### Crystals of space group C2/m compared by volume per atom and minimum direct gap

We calculated the volume per atom and minimum direct gap of 13 crystals of space group C2/m with LDA in SIESTA, and the table summarizes the results.

```
crystal     volume per atom (Å³)  minimum direct gap (eV)
Sc2Si2O7                  11.124                     4.63
Ba2TaBiO6                 15.175                     2.40
Ga2O3                     10.317                     2.35
W2Se3S                    19.148                     1.34
HfCdO3                    13.381                     2.62
Mo2Se3S                   19.067                     1.27
YSc2InN4                  12.081                     1.24
Li5SbO5                    9.643                     3.09
NbInO4                    14.068                     3.70
LiScZr2O6                 13.696                     3.36
Hf2In2O7                  14.461                     2.53
AlGa2Ag3O6                11.332                     1.23
Sr2TiSnO6                 12.277                     2.98
```

The volume per atom ranges from 9.643 Å³ for Li5SbO5 to 19.148 Å³ for W2Se3S. In this table there is no clear relation between the minimum direct gap and the volume per atom. The 10 crystals that contain oxygen have a mean volume per atom of 12.547 Å³, compared with 16.765 Å³ for the others.